## Calculated elastic constant C33 and Poisson's ratio of crystals that contain selenium

For this report I calculated the elastic constant C33 and Poisson's ratio of 17 crystals that contain selenium, using PBEsol in Quantum ESPRESSO, and the results are gathered in the table below.

```
crystal,structure,C33 (GPa),Poisson's ratio
Mg2TeSe,R-3m,104.3,0.2284
ZrSe,WC type,254.2,0.2466
HfSe,WC type,255.1,0.2506
Be5CdSe6,P3m1,172.4,0.2629
Zn4Te2SeS,P3m1,115.6,0.3041
GaHgSbSe,R3m,100.8,0.3047
Cd3SnSe4,P4/mmm,129.8,0.3090
Zn3SeS2,I-4m2,99.9,0.3126
CdPb2Se3,P-3m1,82.7,0.3241
LiCoSeO,R3m,49.8,0.3332
ZnHgSe2,P6_3mc,104.8,0.3494
Mg3Se2S,I-4m2,61.1,0.3585
Mg3SeS2,I-4m2,65.1,0.3585
MgCdSe2,R3m,76.8,0.3623
MgCdSeS,R3m,85.1,0.3639
MgScSe2I,I-4m2,89.7,0.3804
Hg2SeS,P-4m2,66.1,0.3829
```

The Poisson's ratio is highest for Hg2SeS, at 0.3829, and lowest for Mg2TeSe, at 0.2284. On the whole, crystals with a higher elastic constant C33 have a lower Poisson's ratio, although the pattern is not perfect. MgScSe2I goes against this. Its elastic constant C33 is higher than that of LiCoSeO (89.7 GPa against 49.8 GPa), yet its Poisson's ratio is higher (0.3804 against 0.3332). Another case that does not fit is Be5CdSe6 against Mg2TeSe. Although Be5CdSe6 has the higher elastic constant C33, at 172.4 GPa rather than 104.3 GPa, its Poisson's ratio of 0.2629 is higher than the 0.2284 calculated for Mg2TeSe. With nearly equal elastic constant C33, 104.3 GPa for Mg2TeSe and 104.8 GPa for ZnHgSe2, the two crystals still have a clearly different Poisson's ratio, 0.2284 and 0.3494.